Results for elemental crystals: volume per atom and density

The table lists volume per atom and density for 9 elemental crystals. All values were calculated with PBE in the unnamed plane-wave code.

| crystal | volume per atom (Å³) | density (g/cm³) |
|---|---|---|
| C (R-3) | 5.65 | 3.5 |
| B (Pm-3n) | 6.14 | 2.9 |
| C (Imm2) | 7.71 | 2.6 |
| B (Cmme) | 7.89 | 2.3 |
| Fe (Cmcm) | 11.92 | 7.8 |
| Re (P6/mmm) | 15.20 | 20.3 |
| As (Pa-3) | 22.50 | 5.5 |
| Tl (C2/m) | 31.21 | 10.9 |
| Hg (C2/m) | 31.26 | 10.7 |

- Hg has the largest volume per atom in the table, at 31.26 Å³. C (R-3) has the smallest, at 5.65 Å³.
- In most cases, the crystal with the larger volume per atom also has the higher density.
- The tendency does not hold for B (Cmme) and C (R-3). Here B (Cmme) has the larger volume per atom, 7.89 Å³ against 5.65 Å³, but a lower density, 2.3 g/cm³ against 3.5 g/cm³.
- The same happens for Hg and Re. Of the two, Hg has the larger volume per atom (31.26 Å³ vs. 15.20 Å³). Its density is still lower (10.7 g/cm³ vs. 20.3 g/cm³).
- The relation used here is simple. Density is the mean atomic mass in u divided by the volume per atom in Å³, times 1.6605 for g/cm³.

The calculated volumes are from PBE. They are usually slightly larger than measured, so the densities are slightly low.